For 17 crystals that contain tungsten, the density and density of states near the Fermi level were calculated with r2SCAN. The calculations were done in VASP. The table shows the results.

```
crystal     structure  density (g/cm³)  DOS within 0.2 eV of the Fermi level (states/eV per atom)
NbWAs2P2           Cm              8.1                                                      0.439
HfNbW2Si4        Pmm2              9.9                                                      0.397
RuWSi2        Heusler             10.7                                                      0.806
WO2          I4_1/amd             11.0                                                      0.280
WP          rock salt             11.8                                                      0.968
ZrHf2WC4         C2/m             11.8                                                      0.282
CoCu4IrWMo       Amm2             12.6                                                      0.879
Nb4W3Mo            Pm             12.6                                                      0.634
WMoN2        P6_3/mmc             12.7                                                      0.328
WB2            P6/mmm             13.0                                                      0.441
TaWN2            P3m1             13.1                                                      0.733
NbW2Mo2            Cm             13.4                                                      0.433
W4MoN5             Cm             14.6                                                      0.508
W3Mo            Fm-3m             16.9                                                      0.470
TaW2             Fmmm             18.4                                                      0.427
PtW3            Pm-3n             19.7                                                      0.874
NbIr6W          P-6m2             20.2                                                      0.435
```

- Knowing the density of a crystal in this table does not help much to guess its density of states near the Fermi level.
- Compare Nb4W3Mo and WMoN2. Their density is almost the same, 12.6 g/cm³ and 12.7 g/cm³. Their density of states near the Fermi level is not, with 0.634 states/eV per atom for Nb4W3Mo and 0.328 states/eV per atom for WMoN2.
- Of all crystals in the table, WP has the highest density of states near the Fermi level, at 0.968 states/eV per atom. WO2 has the lowest density of states near the Fermi level, at 0.280 states/eV per atom.